Films with (001) faces: computed maximum atomic spin moment, work function and density of states near the Fermi level

Using Quantum ESPRESSO at the PBE level, we obtain the maximum atomic spin moment, work function and density of states near the Fermi level of 8 films with (001) faces, listed in the table. We take the crystal structures as relaxed with PBEsol and do not relax them again.

| crystal | crystal structure | film | max. spin moment of an atom (μB) | work function (eV) | DOS within 0.2 eV of the Fermi level (states/eV per atom) |
|---|---|---|---|---|---|
| Sr2VO4(001) | I4/mmm | 18.8 Å | 0.613 | 1.80 | 0.34 |
| ScMn2Se3(001) | – | 8 Å, Mn at the surface | 4.069 | 4.02 | 0.38 |
| Co2Rh(001) | – | 12 Å, Co at the surface | 1.822 | 4.42 | 1.43 |
| Mn2AlInGe2(001) | – | 12 Å, In at the surface | 1.847 | 4.53 | 0.49 |
| CrFe2(001) | Fmmm | 17.8 Å | 2.153 | 4.72 | 1.01 |
| Fe(001) | fcc | 10.2 Å | 2.654 | 4.83 | 1.19 |
| Ni(001) | fcc | 8.7 Å | 0.779 | 4.93 | 1.65 |
| Ni3Pd2(001) | – | 9 Å, Pd at the surface | 0.795 | 5.07 | 1.49 |

- We find no clear connection between the maximum atomic spin moment and the density of states near the Fermi level here.
- The maximum atomic spin moment is largest for ScMn2Se3(001), at 4.069 μB, and smallest for Sr2VO4(001), at 0.613 μB.
- The maximum atomic spin moment barely separates Co2Rh(001) (1.822 μB) from Mn2AlInGe2(001) (1.847 μB), while the density of states near the Fermi level does: 1.43 states/eV per atom against 0.49 states/eV per atom.